# Crystals of space group P1 and their calculated longitudinal speed of sound, density and Poisson's ratio

For 17 crystals of space group P1, the longitudinal speed of sound, density and Poisson's ratio were calculated with PET-OMAD-S+D3(BJ), using UPET 0.3.1, and are collected in the table that follows. Calculations of this kind leave open whether every one of these crystals can be made, and some of them exist only on paper.

\begin{tabular}{lrrr}
\hline
crystal & longitudinal speed of sound (km/s) & density (g/cm³) & Poisson's ratio \\
\hline
Al2In4B2Sb3As5 & 4.298 & 5.53 & 0.3135 \\
Al5Ga3In4As6P6 & 5.158 & 4.42 & 0.3009 \\
Si3GeSe4S4 & 3.681 & 3.76 & 0.2229 \\
Zn6AlGa2BN8 & 5.443 & 4.86 & 0.3677 \\
Zn4SiGeSn2N8 & 6.636 & 6.26 & 0.2967 \\
GaAg2BTeSe3 & 3.712 & 6.38 & 0.3425 \\
SiGeSe2S2 & 3.539 & 3.99 & 0.2230 \\
Al5In3As4P4 & 5.336 & 4.12 & 0.3058 \\
Al2GaInSb4 & 4.081 & 5.15 & 0.2883 \\
AlGa7In4As6P6 & 4.851 & 4.97 & 0.2951 \\
SiGe3Se4S4 & 3.434 & 4.22 & 0.2222 \\
NaLi3VInO6 & 5.189 & 3.61 & 0.3155 \\
Na3LiVInO6 & 4.343 & 3.36 & 0.3728 \\
Al2In2SbAs2P & 4.551 & 4.83 & 0.3029 \\
ZnCu2SnSe2S2 & 4.487 & 5.47 & 0.3525 \\
Mg5ZnAl4N8 & 8.332 & 3.56 & 0.2573 \\
MgZnSi2S6 & 4.656 & 2.79 & 0.2991 \\
\hline
\end{tabular}

No consistent connection between the Poisson's ratio and the density can be discerned in these data. Of the crystals in the table, GaAg2BTeSe3 has the highest density, at 6.38 g/cm³, and MgZnSi2S6 the lowest, at 2.79 g/cm³.